### Crystals of space group Cmcm that contain sulfur, calculated volume per atom and density

I calculated the volume per atom and density for 14 crystals of space group Cmcm that contain sulfur with PET-MAD-S 1.6, using UPET, and list the results below. The mean atomic mass column comes from the formula alone, not from the calculations.

| crystal | volume per atom (Å³) | mean atomic mass (u) | density (g/cm³) |
|---|---|---|---|
| Ag2S | 20.30 | 82.6 | 6.755 |
| CuAgS | 18.05 | 67.8 | 6.239 |
| CuBiSCl2 | 21.83 | 75.1 | 5.713 |
| BaFe2S3 | 19.85 | 57.5 | 4.813 |
| CdSO4 | 12.18 | 34.7 | 4.736 |
| SrNiSO2 | 15.02 | 42.1 | 4.652 |
| SrNiS2O | 17.20 | 45.3 | 4.372 |
| CsY2CuS4 | 24.35 | 62.8 | 4.284 |
| RbY2CuS4 | 23.48 | 56.9 | 4.023 |
| NaY2CuS4 | 21.69 | 49.1 | 3.757 |
| KY2CuS4 | 22.83 | 51.1 | 3.716 |
| CaSO4 | 12.69 | 22.7 | 2.969 |
| Na2SO4 | 12.25 | 20.3 | 2.750 |
| KCuS2 | 29.24 | 41.7 | 2.368 |

I see a general tendency for mean atomic mass and density to increase together. KY2CuS4 and CdSO4 go against this: KY2CuS4 has the higher mean atomic mass of the two (51.1 u against 34.7 u), yet its density is lower (3.716 g/cm³ against 4.736 g/cm³). Although KY2CuS4 has heavier atoms than CdSO4, its density is lower. This follows from the volume per atom, which is 22.83 Å³ for KY2CuS4 and 12.18 Å³ for CdSO4. The larger volume outweighs the larger mass.